### Computed electron affinity, ionisation energy and band gap of films with (010) faces

In VASP, we ran r2SCAN+rVV10 calculations on 16 films with (010) faces. The table holds the resulting electron affinity, ionisation energy and band gap. Before these calculations, the structures had been relaxed with another method, PBEsol.

| crystal | crystal structure | film | electron affinity (eV) | ionisation energy (eV) | band gap (eV) |
|---|---|---|---|---|---|
| Cu2SnS3(010) | Cc | 17.2 Å | 4.90 | 5.1 | 0.2 |
| CoAs2(010) | P2_1/c | 5.8 Å | 4.75 | 5.1 | 0.3 |
| Ge4SnTe5(010) | Cm | 4.2 Å | 3.98 | 4.4 | 0.5 |
| Al3InBi3As(010) | Cm | 11.1 Å | 4.11 | 4.6 | 0.5 |
| Ga5Sb4As(010) | Cm | 8.5 Å | 3.98 | 4.8 | 0.8 |
| V2SeO4(010) | – | 12 Å, Se at the surface | 5.47 | 6.4 | 0.9 |
| Ta2O5(010) | Cmmm | 19.5 Å | 4.56 | 5.9 | 1.3 |
| In2IBr(010) | Amm2 | 9.3 Å | 3.50 | 5.1 | 1.5 |
| Sc2S3(010) | C2/m | 10.9 Å | 4.07 | 5.8 | 1.7 |
| CsI3(010) | Pnma | 10.2 Å | 3.78 | 5.8 | 2.0 |
| Na2LiN3O6(010) | Imm2 | 15.4 Å | 2.78 | 5.3 | 2.6 |
| SiGeO4(010) | Cmmm | 9.2 Å | 5.32 | 7.9 | 2.6 |
| GaAgSeS(010) | Cc | 4.1 Å | 3.64 | 6.3 | 2.7 |
| Li2AlGaO4(010) | C2/m | 7.1 Å | 2.92 | 6.1 | 3.2 |
| LiHC2O2(010) | P-1 | 14.1 Å | 3.24 | 6.6 | 3.4 |
| ZrHfO4(010) | P2_1/m | 7.1 Å | 2.11 | 6.1 | 4.0 |

The largest band gap in the table belongs to ZrHfO4(010) and the smallest band gap to Cu2SnS3(010). The ionisation energy and the band gap tend to move together in this table, although not every pair of crystals follows the pattern. V2SeO4(010) and Na2LiN3O6(010) go against this tendency. The ionisation energy is 6.4 eV for V2SeO4(010) and 5.3 eV for Na2LiN3O6(010), so it is higher for V2SeO4(010), but the band gap of V2SeO4(010) is smaller: 0.9 eV compared with 2.6 eV. On average, the band gap is 3.1 eV for the 3 crystals that contain lithium. For the remaining crystals it is 1.5 eV. A close ionisation energy does not mean a close band gap. For V2SeO4(010), the ionisation energy is 6.4 eV and the band gap 0.9 eV, for GaAgSeS(010) the ionisation energy is 6.3 eV and the band gap 2.7 eV.